## Calculated band gap and electron affinity of films that contain indium

Calculated values of band gap and electron affinity are given below for 13 films that contain indium. All were obtained with r2SCAN+D3(BJ) in VASP. The geometries were taken from an earlier relaxation with r2SCAN.

```
crystal,crystal structure,film,band gap (eV),electron affinity (eV)
LuInO3(0001),R-3,9.8 Å,2.59,1.30
AlIn2P3(010),Cc,7.0 Å,1.88,3.71
AlInSbP(11-20),R3m,8.5 Å,1.39,3.92
AlInP2(100),P-4m2,18.0 Å,1.38,4.16
In2O3(100),C2/m,17.4 Å,1.28,5.25
GaInSbP(11-20),P3m1,8.4 Å,1.20,3.84
InAs(110),zinc blende,8.6 Å,1.15,3.99
Al2InSb3(100),Imm2,8.9 Å,1.07,3.94
InBSb2(11-20),P3m1,4.0 Å,0.90,4.22
AlIn2Sb2As(010),Imm2,19.8 Å,0.68,4.10
Ga2InSbAs2(11-20),P3m1,6.4 Å,0.55,4.57
In2SbAs(11-20),R3m,6.7 Å,0.55,4.41
GaIn2SbAs2(010),Imm2,6.4 Å,0.48,4.21
```

A larger band gap mostly goes with a smaller electron affinity. The tendency does not hold for In2O3(100) compared with AlIn2Sb2As(010). With band gap values of 1.28 eV and 0.68 eV, their electron affinities are 5.25 eV and 4.10 eV, so the electron affinity of In2O3(100) is larger. For In2O3(100), an electron affinity of 5.25 eV is obtained, the largest in the table. The smallest, 1.30 eV, is obtained for LuInO3(0001).